## Calculated elastic constant C13, elastic constant C12 and mean nearest-neighbour distance of crystals of space group P-6

For 11 crystals of space group P-6, the table gives the elastic constant C13, elastic constant C12 and mean nearest-neighbour distance, all calculated in MACE at the MACE-MPA-0 level.

| crystal | C13 (GPa) | C12 (GPa) | mean nearest-neighbour distance (Å) |
|---|---|---|---|
| LaCeBr6 | 24 | 9.48 | 3.067 |
| Ca3Cu3SbAsP | 46 | 46.68 | 2.749 |
| Ti3Co3Si2Ge | 166 | 121.80 | 2.426 |
| Pd6SiGe2 | 133 | 124.41 | 2.500 |
| Ti3Ir3Si2Ge | 169 | 132.01 | 2.511 |
| Pd4SiGe | 143 | 133.45 | 2.502 |
| Ti2Ru2AsP | 150 | 133.93 | 2.463 |
| Nb3Co3SiGe2 | 179 | 141.63 | 2.461 |
| Co3Mo3SiGe2 | 197 | 162.51 | 2.389 |
| TaCrN2 | 188 | 226.25 | 2.012 |
| HfTa2N3 | 162 | 236.43 | 2.098 |

There is a general tendency here: the elastic constant C12 is mostly lower where the mean nearest-neighbour distance is larger. Pd4SiGe and Ti3Co3Si2Ge go against the trend. With 2.502 Å against 2.426 Å, Pd4SiGe has the larger mean nearest-neighbour distance, yet its elastic constant C12 of 133.45 GPa is higher than the 121.80 GPa of Ti3Co3Si2Ge. The mean nearest-neighbour distance ranges from 2.012 Å for TaCrN2 up to 3.067 Å for LaCeBr6.